Progress table: change in volume per atom and distance to the site's neighbours of point defects in crystals that contain cadmium

Below are the change in volume per atom and distance to the site's neighbours for 10 point defects in crystals that contain cadmium. I obtained every value from PBEsol calculations run in VASP.

```
crystal      crystal structure                                         defect  change in volume (%)  mean distance to neighbours (Å)
CdHgTeS                    R3m                      N-doped, cell of 28 atoms                  −3.5                           2.1908
CdSb                      Pbca                                       6.25% Al                   0.1                           2.8254
CdSnSe2                 P4/mmm                     In-doped, cell of 32 atoms                   0.7                           2.9785
Cd2Pb3Te5                 C2/m                                         25% In                   0.7                           3.0892
HgCdTe2                    R3m                                         25% In                   2.1                           2.8711
Cd3SnS4                   Cmmm                                         25% As                   0.6                           2.7361
CdAs2                   I4_122  25% Ge, +1% biaxial strain in the (001) plane                  −0.9                           2.5743
BeCd2HgSe4                Pmm2                      P-doped, cell of 32 atoms                  −1.1                           2.3379
Cd3Pd               Cu3Au type                     Co-doped, cell of 32 atoms                  −0.6                           2.9053
Cd2Hg4Te3S3               P3m1                     Se-doped, cell of 36 atoms                   0.7                           2.6901
```

On the whole, a larger change in volume per atom is mostly found in the crystals whose distance to the site's neighbours is larger. The trend fails for Co-doped Cd3Pd and Se-doped Cd2Hg4Te3S3. Co-doped Cd3Pd leads in distance to the site's neighbours, 2.9053 Å to 2.6901 Å, and yet its change in volume per atom of −0.6 % is smaller than the 0.7 % of Se-doped Cd2Hg4Te3S3. HgCdTe2 with 25% In and Co-doped Cd3Pd have nearly the same distance to the site's neighbours (2.8711 Å and 2.9053 Å), yet their change in volume per atom differs clearly, at 2.1 % against −0.6 %.